The table below lists the effective electron mass, mean nearest-neighbour distance and formation energy of 13 crystals that contain arsenic. All values were calculated with r2SCAN+rVV10 in VASP 6.6.1.

| crystal | electron mass (mₑ) | mean nearest-neighbour distance (Å) | formation energy (eV/atom) |
|---|---|---|---|
| B2AsN (P-6m2) | 0.118 | 1.75 | 0.619 |
| As2Te2Se (R-3m) | 0.099 | 2.81 | -0.049 |
| Ga3AsSeS2 (Cm) | 0.369 | 2.46 | -0.141 |
| Al2B4As3N3 (Amm2) | 0.604 | 1.70 | -0.150 |
| Al2SbAs (R3m) | 0.132 | 2.51 | -0.370 |
| LiCdAs (half-Heusler) | 0.038 | 2.71 | -0.569 |
| B3AsN2 (R32) | 0.865 | 1.55 | -0.604 |
| LiZnAs (half-Heusler) | 0.088 | 2.55 | -0.613 |
| AlBAsN (Amm2) | 0.518 | 1.67 | -0.650 |
| Mg2AsPSe6 (R3) | 0.601 | 2.35 | -0.667 |
| Al6AsN5 (R32) | 0.181 | 1.86 | -0.862 |
| LiMgAs (half-Heusler) | 0.299 | 2.66 | -0.887 |
| PbSbAsO6 (P312) | 0.380 | 1.94 | -1.570 |

I found that a larger effective electron mass usually went together with a smaller mean nearest-neighbour distance. The trend was broken by Ga3AsSeS2 and B2AsN: although the effective electron mass of Ga3AsSeS2 (0.369 mₑ) was larger than that of B2AsN (0.118 mₑ), its mean nearest-neighbour distance (2.46 Å) was larger than that of B2AsN (1.75 Å).

B3AsN2 came out with the largest effective electron mass, 0.865 mₑ, and LiCdAs with the smallest effective electron mass, 0.038 mₑ. For the 4 crystals that contain boron, the mean effective electron mass came to 0.526 mₑ, compared with 0.243 mₑ for all the others. Although the effective electron mass of Al2B4As3N3 (0.604 mₑ) was very close to that of Mg2AsPSe6 (0.601 mₑ), the mean nearest-neighbour distance was clearly different: 1.70 Å for Al2B4As3N3 and 2.35 Å for Mg2AsPSe6.